Data on volume per atom and minimum optical phonon frequency for crystals of space group P3m1

For each of 10 crystals of space group P3m1, the table gives volume per atom and minimum optical phonon frequency. The values come from calculations with GFN1-xTB, carried out in tblite.

```
crystal    volume per atom (Å³)  min. optical phonon at Γ (cm⁻¹)
GaB5AsN5                   9.49                            −74.8
TiSi3C4                   11.32                            106.0
Ga2In3BN6                 13.68                           −256.9
AlGa2BAs4                 20.61                             33.1
AlIn2BAs4                 21.80                            −36.2
Al2GaInP4                 22.83                             48.2
Ga2InP3                   23.45                             50.6
Ga2InAs2P                 24.06                             31.7
Ga5SbAs6                  24.90                            −28.7
SiSn3                     30.68                             18.5
```

Ga2In3BN6 has the lowest minimum optical phonon frequency in the table, at −256.9 cm⁻¹. The highest minimum optical phonon frequency, 106.0 cm⁻¹, is found for TiSi3C4. Between minimum optical phonon frequency and volume per atom there is no evident correlation here. Averaged over the 4 crystals that contain boron, the minimum optical phonon frequency is −83.7 cm⁻¹. Over the others it is 37.7 cm⁻¹. Phonon frequencies below zero in this table are imaginary frequencies written as negative numbers. A structure with such frequencies is not stable in this form.